Calculated distance to the site's neighbours and change in volume per atom of point defects in crystals that contain copper

For each of 19 point defects in crystals that contain copper, the distance to the site's neighbours and change in volume per atom were calculated using PET-OMat-S+D3(BJ) as implemented in UPET 0.3.1, and the results are collected in the following table.

| crystal | crystal structure | defect | mean distance to neighbours (Å) | change in volume (%) |
|---|---|---|---|---|
| GaCuSe2 | I-42d | Te-doped, cell of 32 atoms | 2.79 | 1.3 |
| AlGaCu2O4 | P-3m1 | 25% Mg | 2.02 | 2.7 |
| Cu3AgI4 | P-43m | Zn-doped, cell of 32 atoms | 2.65 | −0.2 |
| LaCuO2 | R-3m | Y-doped, cell of 32 atoms | 2.31 | −1.9 |
| Cu2ZnSnSe4 | I-4 | Co-doped, cell of 40 atoms | 2.35 | −2.0 |
| CdCu2GeS4 | Pmn2_1 | Ga-doped, cell of 32 atoms | 2.28 | 0.1 |
| InCuO2 | R-3m | Hg-doped, cell of 28 atoms | 2.37 | 1.8 |
| Cu2O | Pn-3m | 3.12% Ge | 2.10 | 0.6 |
| InCuTeS | I2_12_12_1 | 12.5% Sn | 2.75 | 0.6 |
| Ga3CuAs2Te2 | P-4m2 | Bi-doped, cell of 32 atoms | 2.68 | 2.1 |
| NiCu2 | fluorite | Pt-doped, cell of 24 atoms | 2.46 | 2.6 |
| CsCuO | Cmcm | Co-doped, cell of 36 atoms | 1.81 | 0.4 |
| CuScO2 | P6_3/mmc | 25% P | 2.13 | 9.8 |
| CuHClF | R3m | Zn-doped, −1% biaxial strain in the (0001) plane, cell of 32 atoms | 2.14 | −0.5 |
| CuAg3Cl4 | P-43m | Mg-doped, cell of 32 atoms | 2.36 | 1.4 |
| TaCu3S4 | P-43m | Br-doped, cell of 32 atoms | 2.62 | 0.3 |
| CuBiSCl2 | Cmcm | 25% Zr | 2.65 | −2.3 |
| AlCuO2 | P6_3/mmc | Hg-doped, cell of 32 atoms | 2.19 | 6.7 |
| InCuTe2 | I-42d | 25% Bi | 2.77 | 0.9 |

We find no consistent trend linking the change in volume per atom to the distance to the site's neighbours among the entries listed. A similar distance to the site's neighbours does not imply a similar change in volume per atom: CuScO2 with 25% P and Zn-doped CuHClF have a distance to the site's neighbours of 2.13 Å and 2.14 Å respectively, whereas their changes in volume per atom are 9.8 % and −0.5 %.